We report the effective electron mass, band gap and mean nearest-neighbour distance of 9 crystals of space group Cc. Every value results from a calculation with r2SCAN in VASP.

| crystal | electron mass (mₑ) | band gap (eV) | mean nearest-neighbour distance (Å) |
|---|---|---|---|
| InCdAgSe3 | 0.060 | 0.33 | 2.6027 |
| AlGa2As3 | 0.174 | 1.41 | 2.4520 |
| MgCd2TeS2 | 0.176 | 1.79 | 2.5490 |
| ZnInSiN3 | 0.246 | 1.98 | 1.8466 |
| AlGaS3 | 0.380 | 2.78 | 2.2295 |
| Ga2TeSeS | 0.402 | 2.24 | 2.3879 |
| Na4FeO3 | 0.480 | 0.96 | 2.0734 |
| SiGeSnS6 | 0.632 | 2.15 | 2.1949 |
| TiRuO3 | 1.414 | 1.01 | 1.9618 |

The band gap ranges from 0.33 eV for InCdAgSe3 to 2.78 eV for AlGaS3. The entries do not reveal a consistent dependence of the band gap on the effective electron mass.

These results say nothing about whether all the crystals can be made, and several of them are so far only hypothetical.